## Maximum shift of a host atom, density of states near the Fermi level and outward shift of the neighbours of aluminium vacancies

For 9 aluminium vacancies, the maximum shift of a host atom, density of states near the Fermi level and outward shift of the neighbours were calculated with r2SCAN using the unnamed code and are given below.

| crystal | crystal structure | defect | max. shift of a host atom (Å) | DOS within 0.4 eV of the Fermi level (states/eV per atom) | mean outward shift of neighbours (Å) |
|---|---|---|---|---|---|
| BaAl2 | cubic Laves | Al vacancy, cell of 23 atoms | 0.211 | 0.5 | 0.18 |
| ThAl3 | P6_3/mmc | Al vacancy, cell of 23 atoms | 0.055 | 0.4 | -0.01 |
| Al | fcc | Al vacancy, cell of 35 atoms | 0.048 | 0.4 | -0.05 |
| Al7Cu | P2/m | Al vacancy (site 1 of 5), cell of 31 atoms | 0.267 | 0.4 | -0.03 |
| Nb3AlC2 | P6_3/mmc | Al vacancy, cell of 47 atoms | 0.079 | 0.3 | -0.01 |
| Al3NiCu2 | P2/m | Al vacancy (next to 6 Cu and 2 Ni), cell of 23 atoms | 0.341 | 0.2 | -0.15 |
| AlGaBi2 | P3m1 | Al vacancy, cell of 35 atoms | 0.368 | 0.2 | -0.32 |
| AlCu | C2/m | Al vacancy (next to 6 Al and 6 Cu), cell of 29 atoms | 0.125 | 0.2 | -0.05 |
| Al2CuIr | Cmme | Al vacancy (12-fold site), cell of 31 atoms | 0.263 | 0.2 | -0.05 |

A general tendency is observed for the outward shift of the neighbours and the density of states near the Fermi level to rise together. An exception is formed by the Al vacancy in Nb3AlC2 and the Al vacancy in Al: the Al vacancy in Nb3AlC2 has the larger outward shift of the neighbours (-0.01 Å against -0.05 Å), yet its density of states near the Fermi level is lower (0.3 states/eV per atom against 0.4 states/eV per atom).